We calculated the effective hole mass, density and minimum direct gap of 8 crystals of four elements with r2SCAN, using the unnamed plane-wave code, and collect the values below. The mean atomic mass listed here is derived from the formula rather than calculated.

```
crystal             hole mass (mₑ)  density (g/cm³)  mean atomic mass (u)  minimum direct gap (eV)
Mg2Cd2TeS3 (P3m1)              0.4             3.92                  62.2                    0.843
Mg2TiGeO6 (C2/m)               1.0             4.68                  26.5                    2.853
ZnGePbSe4 (I-4)                0.9             5.26                  94.4                    1.315
Y6ScAlN8 (C2/m)                0.4             5.52                  44.8                    0.936
SrCaCd4As4 (C2/m)              0.1             5.81                  87.7                    0.695
ZnCd2Hg2S5 (Cm)                0.3             5.81                  85.2                    0.857
ZnHg2Pb3Te6 (P3m1)             0.2             6.51                 154.5                    0.470
SrTaNO2 (I4/mcm)               0.4             8.07                  62.9                    1.208
```

No crystal in the table exceeds the minimum direct gap of Mg2TiGeO6, and none falls below that of ZnHg2Pb3Te6. Crystals with a larger minimum direct gap mostly have a larger effective hole mass as well. Compare SrCaCd4As4 and ZnHg2Pb3Te6: the minimum direct gap is 0.695 eV for SrCaCd4As4 and 0.470 eV for ZnHg2Pb3Te6, while the effective hole mass is 0.1 mₑ and 0.2 mₑ. Against the tendency, the effective hole mass of SrCaCd4As4 is smaller.